Elastic constant C44 and volume per atom of crystals of two elements

The table below lists the elastic constant C44 and volume per atom of 10 crystals of two elements, all calculated with SevenNet-l3i5 in SevenNet.

```
crystal    structure  C44 (GPa)  volume per atom (Å³)
Zr3As4         I-43d       38.4                  19.5
MnSe     zinc blende        7.3                  26.2
PtSe       rock salt       20.6                  18.7
CeO2        fluorite       46.9                  13.6
IrRu5            R32       95.5                  14.0
Ti3Ru5         Im-3m       70.3                  14.6
YIn        CsCl type       21.9                  26.8
NbZn3     Cu3Au type       57.5                  15.4
Co2O3           R-3c       74.5                   9.1
NiSi       CsCl type       41.4                  11.3
```

- On the whole, the elastic constant C44 goes down as the volume per atom goes up: where the volume per atom is larger, the elastic constant C44 is mostly lower.
- An example that does not fit is Ti3Ru5, whose volume per atom of 14.6 Å³ is larger than the 11.3 Å³ of NiSi, while its elastic constant C44, at 70.3 GPa, is higher than the 41.4 GPa of NiSi.
- The elastic constant C44 is highest for IrRu5 (95.5 GPa) and lowest for MnSe (7.3 GPa).